For this exercise, 16 crystals of two elements were calculated with PBE in the unnamed code, and the table gives their volume per atom and density. The mean atomic mass is not a result of the calculations. It follows directly from the chemical formula.

\begin{tabular}{lrrrr}
\hline
crystal & structure & volume per atom (Å³) & density (g/cm³) & mean atomic mass (u) \\
\hline
Pb8H & P-3m1 & 28.98 & 10.56 & 184.3 \\
Bi2C & P6\_3/mmc & 22.92 & 10.38 & 143.3 \\
PrSn3 & Cu3Au type & 26.22 & 7.87 & 124.3 \\
Ru2Sn & cubic Laves & 17.02 & 10.43 & 106.9 \\
Sn3Se2 & P-3m1 & 27.47 & 6.21 & 102.8 \\
In2P & P6/mmm & 23.94 & 6.03 & 86.9 \\
Nb3B & Im-3m & 16.87 & 7.12 & 72.4 \\
Mg3Re & Cu3Au type & 17.82 & 6.04 & 64.8 \\
SnO2 & P4\_2/mnm & 12.58 & 6.63 & 50.2 \\
Ni2Si & Pnma & 11.05 & 7.29 & 48.5 \\
NiSi & Pmmn & 11.73 & 6.14 & 43.4 \\
Ni3N2 & P6/mmm & 13.36 & 5.07 & 40.8 \\
Al2Ni & CdI2 type & 13.89 & 4.49 & 37.6 \\
PN2 & rutile & 7.87 & 4.15 & 19.7 \\
B2P & R-3m & 10.40 & 2.80 & 17.5 \\
B3N2 & P-62m & 8.88 & 2.26 & 12.1 \\
\hline
\end{tabular}

The volume per atom ranges from 7.87 Å³ for PN2 up to 28.98 Å³ for Pb8H. If we order the crystals by mean atomic mass, the volume per atom mostly increases along the list as well. Check Bi2C and Sn3Se2 for yourself. Bi2C has the higher mean atomic mass (143.3 u, against 102.8 u for Sn3Se2), yet its volume per atom (22.92 Å³) is smaller than that of Sn3Se2 (27.47 Å³). The trend also fails for Ni2Si and Al2Ni: Ni2Si has the higher mean atomic mass of the two (48.5 u against 37.6 u), but its volume per atom is smaller, 11.05 Å³ compared with 13.89 Å³ for Al2Ni. The 3 crystals that contain nitrogen have a mean volume per atom of 10.04 Å³. The others have a mean of 18.53 Å³.